This data set lists the maximum gap near the Fermi level and substitution energy of 6 antimony-doped crystals that contain germanium, all calculated with LDA in VASP.

```
crystal    crystal structure                                                               defect  max. gap near the Fermi level (eV)  substitution energy (eV)
Si2GeN4                  R3m                                           Sb-doped, cell of 28 atoms                                1.98                      3.98
Si3Ge3N8                  C2                                           Sb-doped, cell of 28 atoms                                1.74                      3.91
SrLi2GeS4              I-42m  Sb-doped, +0.8% biaxial strain in the (001) plane, cell of 32 atoms                                1.14                      1.97
Si7Ge                    R3m                                           Sb-doped, cell of 32 atoms                                0.32                      0.95
SiGe                    Pmm2                                           Sb-doped, cell of 24 atoms                                0.33                      0.91
Si5GeN8                  I-4                                           Sb-doped, cell of 28 atoms                                1.53                      5.64
```

Across the table, crystals with a larger maximum gap near the Fermi level tend to have a higher substitution energy as well, although the trend is not strict. One departure from this trend is Sb-doped Si2GeN4: its maximum gap near the Fermi level of 1.98 eV is larger than that of Sb-doped Si5GeN8 (1.53 eV), yet its substitution energy, 3.98 eV, is lower than the 5.64 eV of Sb-doped Si5GeN8. All defects are neutral, and their energies refer to atoms exchanged with the pure elements.